### Defect formation energy, outward shift of the neighbours and maximum shift of a host atom of chlorine vacancies in crystals that contain chlorine

Calculations with MACE-MPA-0 in MACE 0.3.16 gave the defect formation energy, outward shift of the neighbours and maximum shift of a host atom of the 6 chlorine vacancies in crystals that contain chlorine listed here.

| crystal | crystal structure | defect | defect formation energy (eV) | mean outward shift of neighbours (Å) | max. shift of a host atom (Å) |
|---|---|---|---|---|---|
| Ca3PCl3 | Pm-3m | Cl vacancy, cell of 27 atoms | 4.256 | 0.118 | 0.118 |
| CsCl | rock salt | Cl vacancy, cell of 31 atoms | -0.156 | 0.105 | 0.105 |
| Cs2Rb2BrCl3 | Pmm2 | Cl vacancy (next to 2 Br, 4 Cl, 4 Cs and 4 Rb), +0.8% biaxial strain in the (100) plane, cell of 31 atoms | 3.389 | -0.030 | 0.216 |
| BaCl2 | Pnma | Cl vacancy (12-fold site), cell of 23 atoms | 3.780 | -0.061 | 0.201 |
| ThCl4 | I4_1/amd | Cl vacancy, cell of 29 atoms | 2.567 | -0.287 | 1.546 |
| LiAgCl2 | P3m1 | Cl vacancy (next to 3 Ag and 1 Li), cell of 35 atoms | 2.197 | -0.419 | 0.780 |

Maximum shift of a host atom and outward shift of the neighbours tended to move in opposite directions: where the maximum shift of a host atom was larger, the outward shift of the neighbours was mostly smaller. Against this tendency, the outward shift of the neighbours of the Cl vacancy in Ca3PCl3 (0.118 Å) was larger than that of the Cl vacancy in CsCl (0.105 Å), even though its maximum shift of a host atom was larger (0.118 Å against 0.105 Å). The Cl vacancy in ThCl4 had the largest maximum shift of a host atom in the table (1.546 Å), and the Cl vacancy in CsCl had the smallest maximum shift of a host atom (0.105 Å).

The pure elements served as the reservoir for exchanged atoms, and the defects were neutral.